Calculated band gap and ionisation energy for films with (100) faces

We calculated band gap and ionisation energy for 8 films with (100) faces with HISS, using the unnamed code, and put the results in the table below. Before any of this, the crystal structures were relaxed using HSE06.

```
crystal         crystal structure    film  band gap (eV)  ionisation energy (eV)
Sn2Te5(100)                  C2/m  11.7 Å          1.527                     5.2
Cd2SiSnP4(100)                I-4   5.8 Å          1.639                     5.2
ZnP2(100)                  Pna2_1  13.8 Å          2.471                     5.6
InAg2BS4(100)                 I-4   8.3 Å          2.607                     6.2
Pb3O4(100)                   Pbam  13.6 Å          2.693                     7.0
BeAg2SnS4(100)                I-4  14.1 Å          2.921                     6.4
TaZn2N3(100)               Cmc2_1   4.9 Å          3.665                     6.4
Ga2O3(100)                   Pbcn   3.7 Å          4.454                     8.2
```

If you split off the 3 crystals that contain tin, their average ionisation energy is 5.6 eV, compared with 6.7 eV for the others. Roughly speaking, crystals with a higher ionisation energy tend to have a larger band gap too. It doesn't hold for Pb3O4(100) compared with TaZn2N3(100). Its ionisation energy is higher (7.0 eV against 6.4 eV), yet its band gap, at 2.693 eV, is smaller than that of TaZn2N3(100), at 3.665 eV.